This table holds calculated outward shift of the neighbours, density of states near the Fermi level and maximum shift of a host atom for 9 tungsten vacancies. The method was r2SCAN, and the program was VASP 6.6.1.

| crystal | crystal structure | defect | mean outward shift of neighbours (Å) | DOS within 0.4 eV of the Fermi level (states/eV per atom) | max. shift of a host atom (Å) |
|---|---|---|---|---|---|
| WMoSi4 | P2_1/m | W vacancy, cell of 23 atoms | -0.05 | 0.09 | 0.07 |
| W3MoSi8 | Cmmm | W vacancy (site 2 of 2), cell of 35 atoms | -0.04 | 0.11 | 0.07 |
| Al5CuW2 | P4/mmm | W vacancy (next to 8 Al and 4 Cu), cell of 31 atoms | -0.04 | 0.19 | 0.13 |
| TiWSi4 | F222 | W vacancy, cell of 35 atoms | -0.04 | 0.31 | 0.20 |
| WMo3N4 | P-3m1 | W vacancy, cell of 31 atoms | 0.00 | 0.37 | 0.11 |
| WMoN2 | P-6m2 | W vacancy, cell of 35 atoms | 0.08 | 0.45 | 0.14 |
| NbW3 | Cmmm | W vacancy (8-fold site), cell of 35 atoms | -0.03 | 0.55 | 0.05 |
| ZrW2 | cubic Laves | W vacancy, cell of 23 atoms | -0.06 | 0.70 | 0.08 |
| TiW | CsCl type | W vacancy, cell of 31 atoms | -0.05 | 1.38 | 0.14 |

In these data, outward shift of the neighbours does not follow maximum shift of a host atom in any clear way. At the ends of the outward shift of the neighbours range stand the W vacancy in ZrW2, with -0.06 Å, and the W vacancy in WMoN2, with 0.08 Å.